Computed formation energy, mean nearest-neighbour distance and density of crystals that contain bromine

The following table covers 12 crystals that contain bromine and gives their formation energy, mean nearest-neighbour distance and density as calculated with PET-OMat-S in UPET 0.3.1.

| crystal | structure | formation energy (eV/atom) | mean nearest-neighbour distance (Å) | density (g/cm³) |
|---|---|---|---|---|
| LuCuBrN | P3m1 | -1.0119 | 2.157 | 7.413 |
| NiAgAsBr | R3m | -0.0935 | 2.522 | 6.619 |
| Fe2AsBr | R-3m | 0.1170 | 2.508 | 6.113 |
| CdIBr | P4/nmm | -0.4936 | 3.171 | 5.306 |
| RbNbBr3 | P6_3/mmc | -1.1888 | 2.925 | 4.348 |
| CsSnIBr2 | P4/mmm | -1.2676 | 3.236 | 4.064 |
| CsKBa4As2Br4 | Imm2 | -1.6455 | 3.363 | 3.997 |
| Cs3Sb2Br9 | P-3m1 | -1.3479 | 3.044 | 3.932 |
| CsSnIBrCl | P4/mmm | -1.3400 | 3.152 | 3.877 |
| Ca4I5Br3 | Cm | -1.8939 | 3.015 | 3.601 |
| Y2MgP2Br2 | R3m | -1.3300 | 2.636 | 3.455 |
| Ca10As5Br4Cl | R-3m | -1.6237 | 2.984 | 3.282 |

LuCuBrN has the highest density in the table, at 7.413 g/cm³, and Ca10As5Br4Cl the lowest, at 3.282 g/cm³. A higher formation energy usually goes with a higher density in this set. The trend fails for Y2MgP2Br2 against CsKBa4As2Br4: Y2MgP2Br2 leads in formation energy (-1.3300 eV/atom against -1.6455 eV/atom), but its density is lower (3.455 g/cm³ against 3.997 g/cm³).